## Results for crystals that contain carbon: density, formation energy and mean nearest-neighbour distance

We start with 10 crystals that contain carbon. Their density, formation energy and mean nearest-neighbour distance were calculated with PET-OMAD-S in UPET, and the table shows the results.

\begin{tabular}{lrrrr}
\hline
crystal & structure & density (g/cm³) & formation energy (eV/atom) & mean nearest-neighbour distance (Å) \\
\hline
Y2H2C & I-4m2 & 2.99 & -0.177 & 2.2013 \\
MgSc2C2 & P-3m1 & 3.49 & -0.159 & 2.3390 \\
Ca2HgC3N6 & C2/m & 3.94 & -0.493 & 1.5301 \\
GeSn2C3 & C2/m & 6.25 & 0.877 & 1.8305 \\
SnC & P3m1 & 6.81 & 0.754 & 2.1785 \\
Zr2NbCN2 & I4mm & 7.51 & -1.417 & 2.2262 \\
TaNb2CN2 & Pm & 9.80 & -0.965 & 2.0967 \\
ZrHf4NbC2N4 & Amm2 & 11.70 & -1.564 & 2.2395 \\
Hf4CN3 & C2/c & 13.76 & -1.761 & 2.2452 \\
Ta2CN & Cmc2\_1 & 14.72 & -0.861 & 2.2217 \\
\hline
\end{tabular}

Crystals with a higher formation energy tend to have a lower density, although the trend is not strict. GeSn2C3 and Y2H2C are an example that does not fit. Although the formation energy of GeSn2C3 is higher (0.877 eV/atom, versus −0.177 eV/atom for Y2H2C), its density is higher (6.25 g/cm³, versus 2.99 g/cm³).